**Calculated band gaps of crystals of space group I-4m2**

We calculated the band gaps of 9 crystals of space group I-4m2. The method was r2SCAN, and the program was GPAW. The results are in the table. A prior relaxation with PBE supplied the crystal structures. No calculation was needed for the mean atomic mass. The formula fixed it.

```json
[
  {"crystal": "NbSi2BiO8", "mean atomic mass (u)": 40.5, "band gap (eV)": 1.23},
  {"crystal": "ScNbSi2O8", "mean atomic mass (u)": 26.8, "band gap (eV)": 3.27},
  {"crystal": "YNbSi2O8", "mean atomic mass (u)": 30.5, "band gap (eV)": 3.01},
  {"crystal": "Ga2TlP3", "mean atomic mass (u)": 72.8, "band gap (eV)": 0.75},
  {"crystal": "LaNbSi2O8", "mean atomic mass (u)": 34.7, "band gap (eV)": 2.62},
  {"crystal": "NbAl2Ga", "mean atomic mass (u)": 54.1, "band gap (eV)": 0.00},
  {"crystal": "CeFeIrP2", "mean atomic mass (u)": 90.0, "band gap (eV)": 0.00},
  {"crystal": "Ga2TlSb3", "mean atomic mass (u)": 118.2, "band gap (eV)": 0.00},
  {"crystal": "Ga2InSb2As", "mean atomic mass (u)": 95.5, "band gap (eV)": 0.00}
]
```

In ScNbSi2O8 3.27 eV, YNbSi2O8 3.01 eV, LaNbSi2O8 2.62 eV, one element moved down its group. The band gap fell without a break. A larger band gap generally went with a lower mean atomic mass. This was a tendency, not a strict rule. The tendency failed for Ga2TlP3 and NbAl2Ga. Ga2TlP3 had a larger band gap (0.75 eV against 0.00 eV). But its mean atomic mass of 72.8 u was higher than the 54.1 u of NbAl2Ga. The mean band gap was 2.53 eV for the 4 crystals that contain oxygen. It was 0.15 eV for all other crystals.